**Results for crystals of space group I4/mmm that contain oxygen: formation energy and band gap**

The table below lists the formation energy and band gap of 14 crystals of space group I4/mmm that contain oxygen, which I calculated with PBE in CP2K. I have included the mean atomic mass, but it was not calculated in the same sense as the other columns. It comes from the formula alone.

```
crystal        formation energy (eV/atom)  mean atomic mass (u)  band gap (eV)
Ba4Sb2O                            −1.517                   116           0.63
Bi2TeO2                            −0.846                   116           0.00
La2BiO2                            −2.624                   104           0.00
Hf2N2O                             −2.371                    80           2.06
Ag4WO4                             −0.703                    75           0.83
Cd2PbO4                            −0.599                    71           0.00
Ba4ZrHf2PbO12                      −2.957                    70           2.26
Sc4Sb2O                            −1.447                    63           0.00
Ca4Sb2O                            −1.628                    60           0.94
Ba4ZrTiSn2O12                      −2.633                    56           1.85
Sr4Ti2NbSnO12                      −2.779                    42           0.00
Zr3GeO8                            −2.691                    40           0.00
Ba2SrCaTi4O12                      −3.098                    39           1.71
Zr2TiO6                            −3.126                    36           1.43
```

The formation energy ranges from −3.126 eV/atom for Zr2TiO6 up to −0.599 eV/atom for Cd2PbO4. As a rough rule, the higher the formation energy, the higher the mean atomic mass, with some exceptions. Compare Cd2PbO4 and Ba4Sb2O. The formation energy is −0.599 eV/atom for Cd2PbO4 and −1.517 eV/atom for Ba4Sb2O, the mean atomic mass 71 u and 116 u. Here the crystal with the higher formation energy has the lower mean atomic mass, contrary to the trend. Keep in mind that some of these crystals exist only on paper, and calculations like these do not show which of them can be made.